Crystals that contain molybdenum, computed volume per atom and density

Below are volume per atom and density of 10 crystals that contain molybdenum. The values come from PBEsol+D3(BJ) calculations run in VASP 6.6.1. Atomic masses were taken from the formulas. They are not calculation output.

```
crystal           volume per atom (Å³)  mean atomic mass (u)  density (g/cm³)
MoS2 (P-6m2)                      16.9                    53              5.2
MoS2 (P6_3/mmc)                   16.3                    53              5.4
MoS2 (R-3m)                       15.9                    53              5.6
MoS2 (P-3m1)                      15.8                    53              5.6
MoSi2 (I4/mmm)                    12.9                    51              6.5
MoSi2 (P6_222)                    12.9                    51              6.5
MoSe2 (P6_3/mmc)                  18.6                    85              7.5
WMo3Se8 (Pmm2)                    18.6                    92              8.2
Mo3Te6H (Cm)                      21.2                   105              8.3
MoTe2 (P6_3/mmc)                  22.7                   117              8.6
```

Down the group, volume per atom rises at each step: MoS2 (P6_3/mmc) 16.3 Å³, MoSe2 18.6 Å³, MoTe2 22.7 Å³. Crystals with a larger volume per atom mostly have a higher mean atomic mass as well.